Mean nearest-neighbour distance and energy above the bulk across single layers

The table lists mean nearest-neighbour distance and energy above the bulk for 13 single layers, calculated with vdW-DF-C09 in SIESTA.

| crystal | mean nearest-neighbour distance (Å) | energy above the bulk (J/m²) |
|---|---|---|
| Ag4I2BrCl | 2.742 | 0.369 |
| SnSeS | 2.659 | 0.411 |
| HfTeS | 2.650 | 0.414 |
| Mo2Te3Se | 2.646 | 0.475 |
| ZrSeS | 2.600 | 0.452 |
| NbTeS | 2.585 | 0.536 |
| CoTe2 | 2.554 | 0.958 |
| PtSe2 | 2.536 | 0.492 |
| TaSeS | 2.515 | 0.556 |
| TaS2 | 2.471 | 0.540 |
| MgSn3O4 | 2.098 | 0.542 |
| PtO2 | 2.039 | 0.638 |
| ZnMoO4 | 1.848 | 0.559 |

A larger mean nearest-neighbour distance generally goes with a lower energy above the bulk in this set. CoTe2 departs from this. Its mean nearest-neighbour distance is larger than that of MgSn3O4 (2.554 Å against 2.098 Å), yet its energy above the bulk is higher (0.958 J/m² against 0.542 J/m²). Of the crystals listed, Ag4I2BrCl has the largest mean nearest-neighbour distance (2.742 Å) and ZnMoO4 the smallest mean nearest-neighbour distance (1.848 Å).